Results for crystals of space group Fmm2 that contain sulfur: effective hole mass, effective electron mass and formation energy

For 6 crystals of space group Fmm2 that contain sulfur, the effective hole mass, effective electron mass and formation energy were calculated with PBE using VASP and are given below.

| crystal | hole mass (mₑ) | electron mass (mₑ) | formation energy (eV/atom) |
|---|---|---|---|
| Na3SbSe2S2 | 0.833 | 0.75 | -0.7483 |
| Mg2Zn2TeSe2S | 0.393 | 0.15 | -0.9046 |
| MgZnCd2Se2S2 | 0.330 | 0.14 | -0.8206 |
| Zn2Cd2SeS3 | 0.301 | 0.12 | -0.6853 |
| Zn3CdSe2S2 | 0.265 | 0.11 | -0.7067 |
| Zn2Cd2Se3S | 0.213 | 0.08 | -0.6604 |

Zn2Cd2Se3S has the highest formation energy in the table at -0.6604 eV/atom, while Mg2Zn2TeSe2S has the lowest at -0.9046 eV/atom. Crystals with a larger effective electron mass tend to have a lower formation energy. Na3SbSe2S2 departs from this trend: its effective electron mass of 0.75 mₑ exceeds the 0.15 mₑ of Mg2Zn2TeSe2S, yet its formation energy of -0.7483 eV/atom is higher than the -0.9046 eV/atom of Mg2Zn2TeSe2S.